We computed mean nearest-neighbour distance, elastic constant C44 and Poisson's ratio with MACE-MPA-0 in MACE for 8 crystals of two elements, and the table gives the results.

| crystal | structure | mean nearest-neighbour distance (Å) | C44 (GPa) | Poisson's ratio |
|---|---|---|---|---|
| LaS | rock salt | 2.94 | 23.4 | 0.292 |
| CaGe2 | R-3m | 2.74 | 37.3 | 0.253 |
| CuRu5 | P-6m2 | 2.64 | 115.8 | 0.276 |
| EuO | rock salt | 2.54 | 60.0 | 0.239 |
| ZrO2 | I4_1/amd | 2.11 | 10.7 | 0.410 |
| Al3Ag | P4/mmm | 2.85 | 15.9 | 0.389 |
| In3Au2 | P-3m1 | 2.87 | 6.7 | 0.427 |
| LaTe | rock salt | 3.24 | 10.5 | 0.312 |

For the elastic constant C44, the extremes are CuRu5 (115.8 GPa) and In3Au2 (6.7 GPa). On the whole, a crystal with a higher elastic constant C44 usually has a lower Poisson's ratio. The tendency does not hold for CuRu5 and CaGe2. The elastic constant C44 is 115.8 GPa for CuRu5 and 37.3 GPa for CaGe2, while the Poisson's ratio is 0.276 and 0.253 respectively, so the Poisson's ratio of CuRu5 is higher. ZrO2 and LaTe have nearly the same elastic constant C44 (10.7 GPa and 10.5 GPa), but clearly different Poisson's ratios: 0.410 against 0.312.